Formation energy and lattice parameter a of crystals of space group P31m that contain tin

Below are formation energy and lattice parameter a of 8 crystals of space group P31m that contain tin. None of the values is measured. They were computed in VASP with r2SCAN. Unlike the other columns, the mean atomic mass is taken from the formula.

| crystal | formation energy (eV/atom) | mean atomic mass (u) | a (Å) |
|---|---|---|---|
| GeSn6C5 | 0.6969 | 70 | 6.3846 |
| SiSn5C6 | 0.5465 | 58 | 6.0305 |
| Si6SnC5 | 0.2905 | 29 | 5.6381 |
| Si8GeSn3 | 0.1519 | 54 | 6.9955 |
| Si5Ge4Sn3 | 0.1351 | 66 | 7.0712 |
| Si5Sn | 0.1007 | 43 | 6.8539 |
| SiGe8Sn3 | 0.0856 | 80 | 7.1763 |
| Si5SnC6 | −0.1452 | 28 | 5.4625 |

No crystal here exceeds SiGe8Sn3 in lattice parameter a, at 7.1763 Å. None falls below Si5SnC6, at 5.4625 Å. The trend is positive. A higher mean atomic mass usually comes with a larger lattice parameter a. Compare GeSn6C5 with Si8GeSn3. The mean atomic mass of GeSn6C5 is higher, at 70 u against 54 u. The lattice parameter a of GeSn6C5 is smaller, at 6.3846 Å against 6.9955 Å. This breaks the trend. Mean lattice parameter a: 5.8789 Å for the 4 crystals that contain carbon, 7.0242 Å for all others.